# Calculated band gap, effective electron mass and formation energy: crystals that contain sulfur

Each row holds one of 8 crystals that contain sulfur. The columns give band gap, effective electron mass and formation energy. The values come from calculations with r2SCAN+D3(BJ) in GPAW 26.7.0.

| crystal | structure | band gap (eV) | electron mass (mₑ) | formation energy (eV/atom) |
|---|---|---|---|---|
| GeSnS4 | P3m1 | 0.9 | 0.40 | -0.4587 |
| Pt2SnSe3S3 | P3m1 | 0.7 | 0.50 | -0.4484 |
| PtSnS4 | P2/m | 1.2 | 0.51 | -0.5767 |
| ZrSn3S8 | P2/m | 0.9 | 0.53 | -0.8948 |
| Ga3InS4 | P3m1 | 1.8 | 0.56 | -0.7960 |
| GeSeS | Pc | 1.9 | 0.63 | -0.3815 |
| Ge3SnSe4S4 | P1 | 1.8 | 0.64 | -0.3907 |
| Zr4HfPtS12 | C2/m | 1.2 | 0.74 | -1.6140 |

Of the crystals in the table, Zr4HfPtS12 has the largest effective electron mass, at 0.74 mₑ. The smallest effective electron mass belongs to GeSnS4, at 0.40 mₑ. The band gap and the effective electron mass tend to rise together in this table.

The tendency fails for Ga3InS4 and Zr4HfPtS12. The band gap is 1.8 eV for Ga3InS4 and 1.2 eV for Zr4HfPtS12. The effective electron mass is 0.56 mₑ for Ga3InS4 and 0.74 mₑ for Zr4HfPtS12, so that of Ga3InS4 is smaller. Split the table by whether the crystals contain tin. The 5 that do have a mean effective electron mass of 0.52 mₑ. The others have a mean of 0.64 mₑ.